### The elastic constant C11, maximum zone-centre phonon frequency without LO shift and heat capacity at 300 K of crystals of space group Pm-3m

Using PET-OMAD-S in UPET 0.3.1, we calculated the elastic constant C11, maximum zone-centre phonon frequency without LO shift and heat capacity at 300 K of 15 crystals of space group Pm-3m, and the results are collected in the table below.

| crystal | C11 (GPa) | max. phonon at Γ, no LO shift (cm⁻¹) | isobaric heat capacity at 300 K (J/(K·mol of atoms)) |
|---|---|---|---|
| Sr3SbN | 114.35 | 244.6 | 23.6 |
| Ca3TlN | 84.88 | 265.1 | 23.6 |
| Ca3BiN | 124.01 | 312.2 | 23.3 |
| Y3AlC | 180.73 | 346.2 | 23.0 |
| Y3PbC | 180.13 | 389.3 | 23.2 |
| Sc3AlC | 217.51 | 450.2 | 21.6 |
| LaRh3B | 272.15 | 451.3 | 22.6 |
| Sc3InN | 215.25 | 480.5 | 22.0 |
| Sc3InO | 175.38 | 495.4 | 22.4 |
| Zr3HfN4 | 547.80 | 513.6 | 19.8 |
| Mg3ZnO4 | 289.01 | 521.3 | 19.8 |
| ZrHf3N4 | 575.88 | 532.1 | 19.7 |
| Sc3ZrN4 | 454.03 | 536.8 | 18.8 |
| CdNi3C | 344.03 | 559.3 | 21.8 |
| Ti3PbB | 256.51 | 665.4 | 21.3 |

The elastic constant C11 and the heat capacity at 300 K pull in opposite directions for most of these crystals, a higher elastic constant C11 generally coming with a lower heat capacity at 300 K. One pair that breaks the pattern is Y3AlC and Sc3InO. Although Y3AlC has a higher elastic constant C11 (180.73 GPa, compared with 175.38 GPa for Sc3InO), its heat capacity at 300 K is higher (23.0 J/(K·mol of atoms), compared with 22.4 J/(K·mol of atoms)).